We calculated the effective electron mass and volume per atom of 12 crystals that contain germanium with PBE, using GPAW. The results are collected in the table.

```
crystal         structure  electron mass (mₑ)  volume per atom (Å³)
Si2GeCO8               P3                0.84                 14.15
Zr2GeO6              C222                0.72                 22.64
GeO2                I-4m2                0.54                 17.77
GeCO4               F-43m                0.53                 15.47
Hf3Si2Ge2SnO16       Pmm2                0.36                 10.86
GeSiC2               P3m1                0.33                 11.43
Si2Ge3SnN8             Pm                0.29                 12.77
Si2GeSnO8            Cmmm                0.28                  9.57
GeSnN2               Ima2                0.27                 14.38
Zn4Si2GeSnN8           P1                0.21                 11.65
SiGePb2C4            P3m1                0.07                 14.86
SiGe                 R-3m                0.05                 22.09
```

We see no clear connection between the volume per atom and the effective electron mass of these crystals. The mean volume per atom is 11.85 Å³ for the 5 crystals that contain tin and 16.92 Å³ for all others.